For 12 point defects in crystals that contain indium, the table reports the change in volume per atom and distance to the site's neighbours as calculated with GFN1-xTB in tblite 0.8.0.

| crystal | crystal structure | defect | change in volume (%) | mean distance to neighbours (Å) |
|---|---|---|---|---|
| Ga3InAs2P2 | R3m | Se-doped, cell of 32 atoms | 2.1 | 2.59 |
| In3AsP2 | P3m1 | 12.5% Se | 1.8 | 2.69 |
| In2AsP | Cm | 8.33% Sn | -0.5 | 2.56 |
| InAs | zinc blende | Re-doped, cell of 32 atoms | -1.3 | 2.36 |
| InP | I-4m2 | C-doped, −1.5% biaxial strain in the (001) plane, cell of 32 atoms | -2.0 | 2.28 |
| AlIn2AsP2 | P3m1 | Se-doped, cell of 24 atoms | 1.3 | 2.55 |
| GaIn6P7 | R3m | 16.7% Ge | -2.9 | 2.43 |
| In4As3P | P-42m | 16.7% S, +1.6% biaxial strain in the (001) plane | 0.4 | 2.62 |
| GaIn5P6 | P3m1 | 6.67% Sn | -0.3 | 2.52 |
| GaInP2 | R3m | 14.3% Pb, +1.5% biaxial strain in the (0001) plane | 1.0 | 2.70 |
| In5As4P | Cm | 20% Zn | -2.1 | 2.52 |
| GaIn4As3P2 | R3m | 16.7% Te | 2.7 | 2.84 |

As a rule, the distance to the site's neighbours is larger where the change in volume per atom is larger, with some exceptions. Se-doped Ga3InAs2P2 runs against this trend. Its change in volume per atom is larger than that of GaInP2 with 14.3% Pb (2.1 % against 1.0 %), yet its distance to the site's neighbours is smaller (2.59 Å against 2.70 Å). Among the crystals that contain arsenic, 8 in number, the change in volume per atom averages 0.6 %. Among the rest it averages -1.1 %. No crystal here exceeds GaIn4As3P2 with 16.7% Te in change in volume per atom (2.7 %), and none falls below GaIn6P7 with 16.7% Ge (-2.9 %).